Table of mean nearest-neighbour distance and formation energy: crystals of space group Imma

For 13 crystals of space group Imma, mean nearest-neighbour distance and formation energy were calculated with r2SCAN in VASP, and the table gives the results.

| crystal | mean nearest-neighbour distance (Å) | formation energy (eV/atom) |
|---|---|---|
| YAlO3 | 1.96 | -3.68 |
| AlBiO3 | 2.01 | -2.29 |
| LaAlO3 | 2.02 | -3.69 |
| MgZnSnO4 | 2.02 | -2.12 |
| BaTi2SnO7 | 2.02 | -2.81 |
| AlCoGe | 2.40 | -0.20 |
| AlCuRu | 2.48 | -0.17 |
| MoSnSe4 | 2.57 | -0.39 |
| AlCuAg | 2.60 | -0.11 |
| InCu | 2.61 | 0.09 |
| Mg3ZnTeSe3 | 2.71 | -1.07 |
| WSnTe4 | 2.77 | -0.02 |
| Sr3SiS | 2.95 | -1.13 |

Of all entries, Sr3SiS has the largest mean nearest-neighbour distance (2.95 Å) and YAlO3 the smallest (1.96 Å). Broadly, mean nearest-neighbour distance rises with formation energy. An exception is AlCuRu. Its formation energy, -0.17 eV/atom, is higher than that of Sr3SiS, -1.13 eV/atom, but its mean nearest-neighbour distance, 2.48 Å, is smaller than the 2.95 Å of Sr3SiS.